### Surface energy and mean nearest-neighbour distance of films that contain magnesium

For 7 films that contain magnesium I computed the surface energy and mean nearest-neighbour distance using rigid-ion Morse as implemented in LAMMPS 22 Jul 2025. The values are collected below.

| crystal | crystal structure | film | surface energy (J/m²) | mean nearest-neighbour distance (Å) |
|---|---|---|---|---|
| Mg4Zn3O7(100) | C2/m | 9.5 Å | 1.439 | 2.0442 |
| MgGeO3(001) | C2/m | 11.9 Å | 1.127 | 1.8336 |
| MgZn2O3(100) | Cmc2_1 | 14.6 Å | 1.280 | 1.9480 |
| MgZnO2(010) | C2/m | 6.0 Å | 1.958 | 2.0093 |
| MgO(110) | rock salt | 16.5 Å | 2.017 | 2.0885 |
| Mg3Zn2O5(100) | C2/m | 17.3 Å | 2.776 | 2.0320 |
| MgNiO2(11-20) | R-3m | 7.4 Å | 2.043 | 2.0445 |

On the whole, the mean nearest-neighbour distance is larger where the surface energy is higher. An exception I find is Mg3Zn2O5(100), whose surface energy (2.776 J/m²) is higher than that of MgO(110) (2.017 J/m²) while its mean nearest-neighbour distance (2.0320 Å) is smaller than that of MgO(110) (2.0885 Å). Of all entries, MgO(110) comes out with the largest mean nearest-neighbour distance (2.0885 Å), while MgGeO3(001) has the smallest (1.8336 Å).